Mean nearest-neighbour distance and band gap of crystals that contain selenium

We calculate the mean nearest-neighbour distance and band gap of 7 crystals that contain selenium. We use revTPSS and run the calculations in VASP 6.6.1. The table below shows the results. We list the mean atomic mass for comparison. It comes from the formula, not from the calculations.

| crystal | mean nearest-neighbour distance (Å) | mean atomic mass (u) | band gap (eV) |
|---|---|---|---|
| SnPbTeSe (P4/mmm) | 3.1196 | 133.12 | 0.000 |
| Pb3TeSe2 (Immm) | 3.0802 | 151.19 | 0.369 |
| HgPbTeSe (P3m1) | 2.8417 | 153.59 | 0.203 |
| CdPbTeSe (P3m1) | 2.8258 | 131.55 | 0.813 |
| MgCdSe2 (P3m1) | 2.6128 | 73.66 | 1.466 |
| Mg4TeSe3 (R3m) | 2.6062 | 57.72 | 1.809 |
| NiSe (rock salt) | 2.4601 | 68.83 | 0.000 |

NiSe shows the smallest mean nearest-neighbour distance, 2.4601 Å. SnPbTeSe shows the largest, 3.1196 Å. The mean nearest-neighbour distance and the mean atomic mass tend to rise together. A larger mean nearest-neighbour distance usually goes with a higher mean atomic mass. An exception is SnPbTeSe against HgPbTeSe: SnPbTeSe has the larger mean nearest-neighbour distance of the two (3.1196 Å against 2.8417 Å), yet its mean atomic mass of 133.12 u is lower than that of HgPbTeSe (153.59 u).